## Crystals that contain gallium, with calculated effective hole mass and band gap

Below are 9 crystals that contain gallium. For each, the table gives effective hole mass and band gap as calculated with PBE+D3 in SIESTA 5.4.2. The crystal structures come from an earlier relaxation with PBE.

| crystal | hole mass (mₑ) | band gap (eV) |
|---|---|---|
| AlGaInAs3 (Cm) | 0.1 | 0.44 |
| AlGa4P5 (I-4) | 0.2 | 1.67 |
| AlGa2In2N5 (C222_1) | 0.3 | 0.78 |
| AlGaIn2Se6 (Cm) | 0.9 | 0.53 |
| AlGaIn2S6 (Cm) | 1.2 | 1.16 |
| AlGaO3 (R3c) | 1.5 | 3.56 |
| Zn2AlGaIn2O8 (R3m) | 1.6 | 1.48 |
| AlGaIn2O6 (R3) | 1.7 | 1.90 |
| LuAl2GaO6 (R3) | 3.1 | 3.62 |

There is a tendency here. Crystals with a larger band gap usually have a larger effective hole mass. An example that breaks the trend is AlGa4P5, whose band gap of 1.67 eV is larger than the 0.53 eV of AlGaIn2Se6, but whose effective hole mass of 0.2 mₑ is smaller than the 0.9 mₑ of AlGaIn2Se6. Effective hole mass ranges from 0.1 mₑ for AlGaInAs3 to 3.1 mₑ for LuAl2GaO6. Split the table by whether the crystals contain oxygen. The 4 that do have a mean effective hole mass of 2.0 mₑ. The others average 0.5 mₑ. Compare AlGaO3 with LuAl2GaO6. Band gap: 3.56 eV and 3.62 eV, nearly the same. Effective hole mass: 1.5 mₑ and 3.1 mₑ, clearly different.